# Calculated band gaps of crystals that contain tellurium

The 11 crystals that contain tellurium in the table were treated with optB88-vdW in Quantum ESPRESSO 7.5, and their band gaps are given as calculated. Before these calculations, the geometries were relaxed with PBEsol. The mean atomic mass is not a calculated result but follows directly from the chemical formula.

```
crystal      structure  mean atomic mass (u)  band gap (eV)
GePb4Te4Se         R3m                149.08            0.5
BiSbTe2Se           Cm                132.98            0.0
CdSn4Te5            I4                122.53            0.0
Cd3Te2S           Imm2                104.08            0.5
Sr4GeTe4Se         R3m                101.25            1.0
Cd3TeSeS          Pmm2                 95.98            0.4
Cd3TeSeS          Imm2                 95.98            0.4
Al2CdTe2Se2       Ama2                 82.79            0.6
Al2CdTe2Se2         C2                 82.79            1.6
Zn3TeSeS          Imm2                 72.46            1.0
Mg3TeSeS          Imm2                 51.92            2.0
```

Ordered by mean atomic mass, the crystals fall roughly into the reverse order of band gap. GePb4Te4Se is an exception: its mean atomic mass is higher than that of CdSn4Te5 (149.08 u against 122.53 u), yet its band gap is larger (0.5 eV against 0.0 eV).